### Computed values for crystals that contain aluminium: volumes per atom

For 8 crystals that contain aluminium, we collect here the volumes per atom as calculated with TPSS using VASP. Note on the columns: the mean atomic mass is derived from the formula, not from the calculations.

| crystal | structure | mean atomic mass (u) | volume per atom (Å³) |
|---|---|---|---|
| AlGa3O6 | R3 | 33 | 9.55 |
| AlN | wurtzite | 20 | 10.53 |
| Al2In3BN6 | P31m | 41 | 12.21 |
| Ti3AlC | Pm-3m | 37 | 14.47 |
| TiAl3 | Cu3Au type | 32 | 15.47 |
| AlB3As4 | P-43m | 45 | 16.23 |
| Al2GaInP4 | Amm2 | 45 | 21.97 |
| AlGaIn2Se6 | P-6m2 | 80 | 25.06 |

- Of all entries, AlGaIn2Se6 shows the largest volume per atom, 25.06 Å³, and AlGa3O6 the smallest, 9.55 Å³.
- Broadly, crystals with a larger volume per atom also tend to have a higher mean atomic mass.
- Still, there are departures from the trend, such as TiAl3 and Al2In3BN6. Here TiAl3 has the larger volume per atom, at 15.47 Å³ against 12.21 Å³, while its mean atomic mass is lower, at 32 u against 41 u.
- Splitting the table helps here: the 3 crystals that contain indium average 19.75 Å³ in volume per atom, the remaining ones 13.25 Å³.

It is worth keeping in mind that such calculations say nothing about whether every one of these crystals can be made. Some are known only on paper.